Below are the density of states at the Fermi level and density of 6 crystals that contain tungsten, all calculated with PBEsol using CP2K 2026.2.

| crystal | structure | DOS at the Fermi level (states/eV per atom) | density (g/cm³) |
|---|---|---|---|
| WSiC2 | P3m1 | 0.3 | 8.5 |
| AgW | Cmme | 0.5 | 14.9 |
| AlW | Cmme | 0.6 | 11.2 |
| TaWCN | Cm | 0.1 | 15.5 |
| IrW | P4/nmm | 0.6 | 21.0 |
| CuW | Cmme | 0.5 | 14.8 |

Knowing the density of states at the Fermi level of a crystal in this set says little about its density.